The minimum optical phonon frequency and formation energy of crystals of space group R-3m that contain nitrogen

In the table I have put together the minimum optical phonon frequency and formation energy of 14 crystals of space group R-3m that contain nitrogen. I calculated every value myself in SevenNet at the SevenNet-l3i5 level.

| crystal | min. optical phonon at Γ (cm⁻¹) | formation energy (eV/atom) |
|---|---|---|
| ZrGeN2 | -156 | -0.414 |
| Zr2Mo2C3N | -360 | -0.425 |
| InCu2N | 71 | 0.549 |
| TiSnN2 | -229 | -0.456 |
| KN3 | 112 | -0.223 |
| TiMo4N5 | -123 | -0.453 |
| Zr2HfTi2N5 | 79 | -1.717 |
| Y2Sc3N5 | 95 | -1.816 |
| HfGeN2 | -169 | -0.552 |
| ZrGe5N8 | 46 | -0.135 |
| TiMoN2 | -111 | -0.958 |
| Nb3N2 | -38 | -0.812 |
| VMnN2 | -103 | -0.693 |
| ZrSi3N4 | -229 | -0.425 |

I found the highest formation energy for InCu2N, at 0.549 eV/atom, while the lowest belongs to Y2Sc3N5, at -1.816 eV/atom. I could not find any clear relation between the formation energy and the minimum optical phonon frequency in this table. Some frequencies in the table are negative. These are imaginary frequencies, and they show that the structure is not stable as it is.